For 12 crystals that contain indium, the minimum direct gap, volume per atom and formation energy given below were calculated with HSE06, using VASP. The column of mean atomic mass depends only on the formula of each crystal, not on the calculations.

| crystal | structure | mean atomic mass (u) | minimum direct gap (eV) | volume per atom (Å³) | formation energy (eV/atom) |
|---|---|---|---|---|---|
| In3Os | P4_2/mnm | 133.67 | 1.3 | 22.59 | -0.1100 |
| In3Ru | P4_2/mnm | 111.38 | 1.1 | 22.29 | -0.2942 |
| InAgSe2 | I-42d | 95.16 | 1.0 | 28.25 | -0.5573 |
| LaInAu2O4 | C2/m | 88.96 | 2.6 | 17.11 | -1.6197 |
| ScInAu2S4 | P222_1 | 85.24 | 2.4 | 24.77 | -0.7516 |
| GaInAg2S4 | I-42m | 66.07 | 1.6 | 23.14 | -0.5692 |
| InN | zinc blende | 64.41 | 0.5 | 15.49 | 0.0412 |
| ScInS2 | R3m | 55.97 | 2.2 | 22.76 | -1.4351 |
| GaInCu2S4 | I-42m | 54.98 | 1.5 | 20.29 | -0.6687 |
| ScAlIn2N4 | Cmmm | 44.70 | 2.2 | 11.25 | -0.6077 |
| Sc2GaInN4 | P2/m | 41.31 | 3.1 | 11.19 | -0.9702 |
| LiInSi2O6 | C2/c | 27.39 | 5.8 | 11.34 | -2.5654 |

Where the formation energy is higher, the minimum direct gap is mostly smaller. Contrary to this tendency, the minimum direct gap of In3Os (1.3 eV) is larger than that of InAgSe2 (1.0 eV), even though the formation energy of In3Os (-0.1100 eV/atom) is higher than that of InAgSe2 (-0.5573 eV/atom). LiInSi2O6 has the largest minimum direct gap in the table, 5.8 eV. The smallest value, 0.5 eV, belongs to InN.